The table lists the lattice parameter a, degree of spin polarisation near the Fermi level, product of resistivity and mean free path and maximum atomic spin moment of 11 crystals of space group Pm-3m, calculated with PBEsol in VASP 6.6.1.

| crystal | a (Å) | degree of spin polarisation (%) | resistivity × mean free path (×10⁻¹⁶ Ω m²) | max. spin moment of an atom (μB) |
|---|---|---|---|---|
| GaFe3N | 3.7313 | 13.20 | 9.365 | 1.58 |
| Mn3ZnN | 3.7306 | 16.20 | 9.081 | 1.29 |
| Co3PbN | 3.8590 | 22.78 | 11.209 | 0.95 |
| Mn3ZnC | 3.7913 | 24.75 | 9.958 | 1.96 |
| Co3InN | 3.7917 | 30.82 | 12.533 | 0.87 |
| Mn3InC | 3.8600 | 35.88 | 11.537 | 1.47 |
| Mn3GaC | 3.7623 | 38.29 | 11.559 | 1.34 |
| CdCo3N | 3.7873 | 48.14 | 10.868 | 1.03 |
| MgCo3C | 3.7286 | 52.26 | 15.644 | 0.37 |
| ZnCo3C | 3.6858 | 54.30 | 13.496 | 0.37 |
| ZnFe3C | 3.7268 | 71.70 | 14.205 | 1.43 |

The largest and smallest values of product of resistivity and mean free path are found for MgCo3C (15.644 ×10⁻¹⁶ Ω m²) and Mn3ZnN (9.081 ×10⁻¹⁶ Ω m²) respectively. In general, a larger product of resistivity and mean free path goes with a higher degree of spin polarisation near the Fermi level in this table.

The tendency does not hold for Co3InN and CdCo3N. Although Co3InN has a larger product of resistivity and mean free path (12.533 ×10⁻¹⁶ Ω m² against 10.868 ×10⁻¹⁶ Ω m²), its degree of spin polarisation near the Fermi level is lower (30.82 % against 48.14 %). Of the crystals listed, 6 contain carbon. Their mean product of resistivity and mean free path is 12.733 ×10⁻¹⁶ Ω m², while the others average 10.611 ×10⁻¹⁶ Ω m².